# Calculated minimum optical phonon frequency and volume per atom of crystals of two elements

Listed below are 8 crystals of two elements with their minimum optical phonon frequency and volume per atom, as obtained from SevenNet-l3i5 calculations in SevenNet 0.13.0.

| crystal | structure | min. optical phonon at Γ (cm⁻¹) | volume per atom (Å³) |
|---|---|---|---|
| ZrPb3 | I4/mmm | 15.00 | 27.47 |
| Al6Co | I4/mmm | 45.07 | 15.20 |
| Mg2Bi | I4/mmm | 52.24 | 25.73 |
| AlIr7 | I4/mmm | 81.68 | 14.41 |
| Ni2Pd | CdI2 type | 83.70 | 12.67 |
| Al2S3 | R-3c | 161.80 | 17.54 |
| MnCu3 | Cu3Au type | 165.43 | 12.57 |
| Al4C3 | R-3m | 168.22 | 11.66 |

The table shows a tendency for the minimum optical phonon frequency to be lower in crystals whose volume per atom is larger. An exception is Al2S3: its volume per atom is larger than that of AlIr7 (17.54 Å³ against 14.41 Å³), but its minimum optical phonon frequency is higher (161.80 cm⁻¹ against 81.68 cm⁻¹). Al4C3 has the smallest volume per atom in the table, at 11.66 Å³. The largest volume per atom, 27.47 Å³, is found for ZrPb3.